## Calculated surface energy and mean nearest-neighbour distance of films with (11-20) faces

Calculations with MACE-MPA-0, run in MACE, supply the surface energy and mean nearest-neighbour distance of the 6 films with (11-20) faces in the table.

```json
[
  {"crystal": "SnPbTeSe(11-20)", "crystal structure": "R3m", "film": "8.9 Å", "surface energy (J/m²)": 0.18, "mean nearest-neighbour distance (Å)": 2.877},
  {"crystal": "CuPt(11-20)", "crystal structure": "R-3m", "film": "5.5 Å", "surface energy (J/m²)": 1.82, "mean nearest-neighbour distance (Å)": 2.584},
  {"crystal": "In2SbAs(11-20)", "crystal structure": "R3m", "film": "6.7 Å", "surface energy (J/m²)": 0.42, "mean nearest-neighbour distance (Å)": 2.693},
  {"crystal": "SrMn2P2(11-20)", "crystal structure": "P-3m1", "film": "7.5 Å", "surface energy (J/m²)": 1.03, "mean nearest-neighbour distance (Å)": 2.421},
  {"crystal": "TaNbC(11-20)", "crystal structure": "P3m1", "film": "7.8 Å", "surface energy (J/m²)": 2.93, "mean nearest-neighbour distance (Å)": 2.130},
  {"crystal": "CuAu(11-20)", "crystal structure": "WC type", "film": "7.1 Å", "surface energy (J/m²)": 0.88, "mean nearest-neighbour distance (Å)": 2.590}
]
```

Of all entries, SnPbTeSe(11-20) shows the largest mean nearest-neighbour distance (2.877 Å), while TaNbC(11-20) shows the smallest (2.130 Å). A larger mean nearest-neighbour distance usually goes with a lower surface energy, although the trend is not strict. CuPt(11-20) and SrMn2P2(11-20) run against this trend: CuPt(11-20) has the larger mean nearest-neighbour distance (2.584 Å against 2.421 Å), yet its surface energy is higher, 1.82 J/m² against 1.03 J/m².